Lattice parameter a and density of crystals of space group Fm-3m that contain oxygen

We ran SevenNet-l3i5 calculations in SevenNet for 9 crystals of space group Fm-3m that contain oxygen. The table shows the resulting lattice parameter a and density. Mean atomic masses come from the formulas, not from the calculations.

| crystal | mean atomic mass (u) | a (Å) | density (g/cm³) |
|---|---|---|---|
| LaAl2FeO6 | 34 | 7.471 | 5.5 |
| Sr2TiMnO6 | 37 | 7.792 | 5.3 |
| Sr2MgMoO6 | 39 | 8.002 | 5.1 |
| Sr2LiReO6 | 46 | 7.952 | 6.1 |
| SnAsO3 | 48 | 7.987 | 6.3 |
| Ba2CoMoO6 | 53 | 8.205 | 6.3 |
| Ba2NbInO6 | 58 | 8.419 | 6.4 |
| In6PtGe2O9 | 65 | 10.237 | 7.3 |
| HfRuPb2O6 | 79 | 8.128 | 9.8 |

Where the mean atomic mass is higher, the lattice parameter a is usually larger too. The trend fails for HfRuPb2O6 and Ba2NbInO6. HfRuPb2O6 has the higher mean atomic mass of the two, 79 u against 58 u. Still, its lattice parameter a is smaller, at 8.128 Å against 8.419 Å. The largest lattice parameter a is found for In6PtGe2O9 (10.237 Å), the smallest lattice parameter a for LaAl2FeO6 (7.471 Å).